Please find below the formation energy and lattice parameter a of 10 crystals of space group P-6m2 that contain tin, which I calculated with LDA in GPAW. The column for mean atomic mass requires no calculation, since it follows from the formula.

| crystal | formation energy (eV/atom) | a (Å) | mean atomic mass (u) |
|---|---|---|---|
| Ti4ZnSnN2 | -1.2939 | 3.018 | 50.4 |
| Zr4CdSnC2 | -0.7714 | 3.294 | 77.5 |
| Hf4CdSnC2 | -0.7499 | 3.260 | 121.1 |
| Ti4CdSnC2 | -0.7284 | 3.078 | 55.8 |
| TaSnS4 | -0.7021 | 3.399 | 71.3 |
| WSnS4 | -0.5309 | 3.327 | 71.8 |
| Li2AgAuSn2 | -0.3871 | 4.633 | 92.7 |
| AgAu2Sn | -0.0072 | 4.118 | 155.1 |
| Au2PdSn | -0.0030 | 4.060 | 154.8 |
| SiSn | 0.1177 | 4.184 | 73.4 |

The formation energy and the lattice parameter a tend to rise together: crystals with a higher formation energy mostly show a larger lattice parameter a. For Ti4CdSnC2 and Zr4CdSnC2 the tendency is reversed. The formation energy is -0.7284 eV/atom for Ti4CdSnC2 and -0.7714 eV/atom for Zr4CdSnC2, while the lattice parameter a is 3.078 Å and 3.294 Å, so that the lattice parameter a of Ti4CdSnC2 is smaller despite its higher formation energy. A further exception concerns Au2PdSn and Li2AgAuSn2: Au2PdSn has the higher formation energy of the two (-0.0030 eV/atom against -0.3871 eV/atom), yet its lattice parameter a is smaller than that of Li2AgAuSn2 (4.060 Å against 4.633 Å). The lattice parameter a shows no steady trend down the group in the series Ti4CdSnC2 3.078 Å, Zr4CdSnC2 3.294 Å, Hf4CdSnC2 3.260 Å. Of the crystals in the table, 3 contain gold. Their mean lattice parameter a is 4.270 Å, while that of the others is 3.366 Å. In the table, Li2AgAuSn2 has the largest lattice parameter a and Ti4ZnSnN2 the smallest lattice parameter a, with values of 4.633 Å and 3.018 Å respectively.